The table below lists the density, density of states near the Fermi level and volume per atom of 8 crystals that contain hafnium, calculated with PBEsol in CP2K. The formula alone determines the mean atomic mass, so that column is not a result of the calculations.

| crystal | density (g/cm³) | DOS within 0.2 eV of the Fermi level (states/eV per atom) | mean atomic mass (u) | volume per atom (Å³) |
|---|---|---|---|---|
| HfTiSi4 (Amm2) | 6.250 | 0.231 | 56.45 | 15.0 |
| BaHfTi2O6 (P4/mmm) | 7.156 | 0.456 | 50.75 | 11.8 |
| HfPtSi4 (Amm2) | 8.908 | 0.468 | 80.98 | 15.1 |
| Hf5Ge2SnC2 (R3m) | 9.735 | 0.484 | 118.04 | 20.1 |
| HfTe (WC type) | 10.921 | 0.113 | 153.05 | 23.3 |
| HfNi2Sn (Heusler) | 11.301 | 0.551 | 103.65 | 15.2 |
| HfNi (Cmcm) | 12.560 | 0.618 | 118.59 | 15.7 |
| Hf3Pt4Si (Pm) | 15.964 | 0.473 | 167.98 | 17.5 |

- There is a clear tendency in the table. Crystals whose density is higher usually have a mean atomic mass that is higher.
- Not every pair follows this. For BaHfTi2O6 and HfTiSi4 the density is 7.156 g/cm³ and 6.250 g/cm³, and the mean atomic mass is 50.75 u and 56.45 u, so BaHfTi2O6 has the higher density but the lower mean atomic mass.
- Although the atoms of HfTiSi4 are heavier than those of BaHfTi2O6, it is the less dense of the two, because its volume per atom of 15.0 Å³ is larger than the 11.8 Å³ of BaHfTi2O6.
- Start with the extremes: the density is highest for Hf3Pt4Si, at 15.964 g/cm³, and lowest for HfTiSi4, at 6.250 g/cm³.